I calculated the formation energy and volume per atom of 12 crystals of space group R-3m that contain phosphorus with PET-OMAD-S, using UPET, and collected the results in the following table. The mean atomic mass followed from the formula and was therefore not one of the calculated results.

| crystal | formation energy (eV/atom) | volume per atom (Å³) | mean atomic mass (u) |
|---|---|---|---|
| Ba2PCl | −1.6746 | 34.19 | 85.3 |
| B6P | −0.2803 | 8.67 | 13.7 |
| Mg12BiAs6P | −0.3875 | 23.97 | 49.1 |
| Rb4HgP2 | −0.3494 | 38.79 | 86.3 |
| GaP | −0.2818 | 20.11 | 50.3 |
| K4HgP2 | −0.3764 | 34.73 | 59.8 |
| K4CdP2 | −0.3387 | 35.02 | 47.2 |
| SnP3 | −0.0576 | 20.26 | 52.9 |
| Cs4HgP2 | −0.3890 | 42.89 | 113.5 |
| Ga2PN | 0.0775 | 12.82 | 46.1 |
| Na4HgP2 | −0.3459 | 25.91 | 50.6 |
| B2PN | 0.8150 | 7.61 | 16.7 |

The volume per atom ranged from 7.61 Å³ for B2PN to 42.89 Å³ for Cs4HgP2. I found that a higher mean atomic mass usually went together with a larger volume per atom. An exception to this was SnP3: its mean atomic mass (52.9 u) was higher than that of K4CdP2 (47.2 u), but its volume per atom (20.26 Å³) was smaller than that of K4CdP2 (35.02 Å³). For the 4 crystals that contain mercury, the mean volume per atom came to 35.58 Å³, compared with 20.33 Å³ for all the others. The volume per atom increased steadily along the series Na4HgP2 25.91 Å³, K4HgP2 34.73 Å³, Rb4HgP2 38.79 Å³, Cs4HgP2 42.89 Å³, in which one element moved down its group.